# Results for crystals that contain rubidium: minimum direct gaps

Calculated values of minimum direct gaps follow for 8 crystals that contain rubidium. Method: optB88-vdW. Program: VASP. The crystal structures were relaxed beforehand with r2SCAN. Mean atomic mass comes from the chemical formula, not from the calculations.

| crystal | structure | mean atomic mass (u) | minimum direct gap (eV) |
|---|---|---|---|
| Rb2GeF6 | Fm-3m | 40 | 6.32 |
| Rb2NaInF6 | Fm-3m | 42 | 5.60 |
| Rb3NbO8 | I-42m | 40 | 3.01 |
| Rb2GePbO4 | C2 | 64 | 2.72 |
| CsRbAl2Cl6 | F-43m | 49 | 2.60 |
| CsRbIn2Cl6 | F-43m | 66 | 2.05 |
| Rb2InAgF6 | Fm-3m | 51 | 1.70 |
| CsRbTl2Cl6 | F-43m | 84 | 1.53 |

In most cases, a larger minimum direct gap goes with a lower mean atomic mass. An exception: Rb2NaInF6 has a larger minimum direct gap than Rb3NbO8 (5.60 eV, 3.01 eV), but a higher mean atomic mass (42 u, 40 u). The minimum direct gap of Rb2GeF6 is the largest in the set (6.32 eV). The minimum direct gap of CsRbTl2Cl6 is the smallest (1.53 eV).